### Electron affinity and minimum direct gap across a set of films that contain magnesium

Below are the electron affinity and minimum direct gap of 7 films that contain magnesium. All values were calculated with PBEsol+D3 using SIESTA. All geometries come from an earlier relaxation with PBE.

\begin{tabular}{lrrrr}
\hline
crystal & crystal structure & film & electron affinity (eV) & minimum direct gap (eV) \\
\hline
MgCd2SeS2(11-20) & P3m1 & 8.4 Å & 4.0 & 2.1 \\
MgZn3Se2S2(11-20) & P3m1 & 8.0 Å & 3.4 & 2.6 \\
MgZnO2(11-20) & R3m & 6.5 Å & 3.5 & 2.1 \\
Mg2ZnCdO4(11-20) & P3m1 & 6.7 Å & 3.9 & 1.6 \\
MgCd4Se5(11-20) & R3m & 6.5 Å & 3.9 & 1.8 \\
Mg2SnO4(100) & Pbam & 13.0 Å & 4.8 & 1.8 \\
MgZn4SeS4(11-20) & R3m & 5.9 Å & 3.1 & 2.9 \\
\hline
\end{tabular}

Where the minimum direct gap is larger, the electron affinity is usually smaller. MgCd2SeS2(11-20) and Mg2ZnCdO4(11-20) go against this. The minimum direct gap of MgCd2SeS2(11-20) is larger (2.1 eV versus 1.6 eV), but its electron affinity, 4.0 eV, is larger than the 3.9 eV of Mg2ZnCdO4(11-20). The mean minimum direct gap is 2.5 eV among the 3 crystals that contain sulfur and 1.8 eV among those that don't.